Refractive index and longitudinal speed of sound for a set of crystals that contain potassium

For 6 crystals that contain potassium, the refractive index and longitudinal speed of sound were calculated with PBE, using Quantum ESPRESSO. The values are collected below. The column for mean atomic mass is taken from the formula alone.

```
crystal           structure  mean atomic mass (u)  long-wavelength refractive index  longitudinal speed of sound (km/s)
K4Ag2SbAs              Amm2                  71.1                              2.67                                2.91
K3TlCl4               Pm-3m                  57.9                              1.67                                3.14
KNaH2S2                  Pm                  21.4                              1.73                                3.36
RbKCl2               P4/mmm                  48.9                              1.61                                3.39
KAgSiF6               F-43m                  32.1                              1.42                                3.98
KCdF3      cubic perovskite                  41.7                              1.52                                4.63
```

Of the crystals in the table, KCdF3 has the highest longitudinal speed of sound, 4.63 km/s, and K4Ag2SbAs the lowest, 2.91 km/s. As a tendency, the crystals with the higher refractive indices are those with the lower longitudinal speeds of sound, with some exceptions. Compare KNaH2S2 and K3TlCl4: the refractive index is 1.73 for KNaH2S2 and 1.67 for K3TlCl4, while the longitudinal speed of sound is 3.36 km/s and 3.14 km/s. So here the higher refractive index goes with the higher longitudinal speed of sound.